For 6 crystals that contain sulfur, the minimum direct gap and effective electron mass listed here come from calculations with LMBJ, carried out in VASP 6.6.1. Before these calculations, the crystal structures had been relaxed with a different method, r2SCAN. The mean atomic mass does not come from the calculations at all but simply from the composition in the formula.

```
crystal    structure  minimum direct gap (eV)  mean atomic mass (u)  electron mass (mₑ)
GaInAu2S4      I-42m                    0.461                  88.3                0.12
SnS             Cmcm                    1.302                  75.4                0.26
Li2GaInS4      I-42m                    3.375                  40.8                0.34
AgHgSI          Pmma                    2.200                 116.9                0.37
B2CS           I-42d                    2.388                  16.4                0.38
LiTaCu2S4      P-42m                    2.420                  55.4                1.45
```

There is a general trend linking the two properties. Crystals whose mean atomic mass is higher mostly have a minimum direct gap that is smaller. Not every crystal follows suit. Although Li2GaInS4 exceeds B2CS in mean atomic mass, with 40.8 u against 16.4 u, its minimum direct gap of 3.375 eV is larger than that of B2CS, which is 2.388 eV. The minimum direct gap spans a range from 0.461 eV for GaInAu2S4 up to 3.375 eV for Li2GaInS4.